# Comparing mean nearest-neighbour distance, surface energy and density of states near the Fermi level across films that contain silicon

This table covers 11 films that contain silicon. For each one it gives the mean nearest-neighbour distance, surface energy and density of states near the Fermi level. We calculated these with PBEsol, using the unnamed code.

| crystal | crystal structure | film | mean nearest-neighbour distance (Å) | surface energy (J/m²) | DOS within 0.2 eV of the Fermi level (states/eV per atom) |
|---|---|---|---|---|---|
| Y2Sc2Si3(11-20) | P-6m2 | 11.8 Å | 2.634 | 1.12 | 0.67 |
| NiSi(001) | P2_13 | 6.7 Å | 2.298 | 1.12 | 0.38 |
| Si6GeC(11-20) | R3m | 9.2 Å | 2.171 | 1.26 | 0.28 |
| BaPt4Si4(100) | I4/m | 12.7 Å | 2.468 | 1.37 | 0.38 |
| NiPtSi(100) | I-4m2 | 9.7 Å | 2.339 | 1.72 | 0.43 |
| NbNiSi(110) | half-Heusler | 9.9 Å | 2.373 | 2.01 | 0.43 |
| HfTiSi2(100) | Pmn2_1 | 7.4 Å | 2.478 | 2.14 | 0.59 |
| ZrTiSi4(110) | F222 | 8.5 Å | 2.535 | 2.26 | 0.61 |
| W3Si5Ge(100) | Fmm2 | 6.8 Å | 2.530 | 2.42 | 0.70 |
| MnCo2Si(110) | Heusler | 7.9 Å | 2.349 | 2.50 | 0.70 |
| Zr2WSi2(100) | P4/mbm | 10.0 Å | 2.566 | 2.75 | 0.79 |

In most cases, a higher surface energy goes with a higher density of states near the Fermi level. There may be exceptions. The trend does not hold for NiPtSi(100) and Y2Sc2Si3(11-20). NiPtSi(100) has a surface energy of 1.72 J/m² and Y2Sc2Si3(11-20) one of 1.12 J/m². Still, the density of states near the Fermi level of NiPtSi(100) is lower: 0.43 states/eV per atom against 0.67 states/eV per atom.